# Point defects in crystals that contain oxygen and their calculated gap between filled and empty levels and distance to the site's neighbours

In this experiment the gap between filled and empty levels and distance to the site's neighbours of 8 point defects in crystals that contain oxygen were computed with r2SCAN, and the unnamed code was used for all runs. The table collects the results.

| crystal | crystal structure | defect | gap between filled and empty levels (eV) | mean distance to neighbours (Å) |
|---|---|---|---|---|
| YTaO4 | C2/c | 25% Mo | 0.691 | 1.8742 |
| BaBiO3 | C2/m | 25% As | 0.995 | 1.8765 |
| NbAlO4 | C2/m | 25% Ga | 4.031 | 1.9705 |
| BaTiO3 | R3m | 11.1% Si | 2.850 | 2.0291 |
| MgAl2O4 | Cmcm | 2.5% S | 5.453 | 2.2000 |
| Ti3O | P-31c | Cl-doped, cell of 48 atoms | 0.000 | 2.2955 |
| ZrO2 | Pca2_1 | 12.5% Cd | 0.245 | 2.3325 |
| BiVO4 | I4_1/a | 3.12% S | 1.955 | 2.3510 |

The largest distance to the site's neighbours in this set belongs to BiVO4 with 3.12% S (2.3510 Å) and the smallest to YTaO4 with 25% Mo (1.8742 Å). Sorting by gap between filled and empty levels does not put the distance to the site's neighbours values into any recognisable order.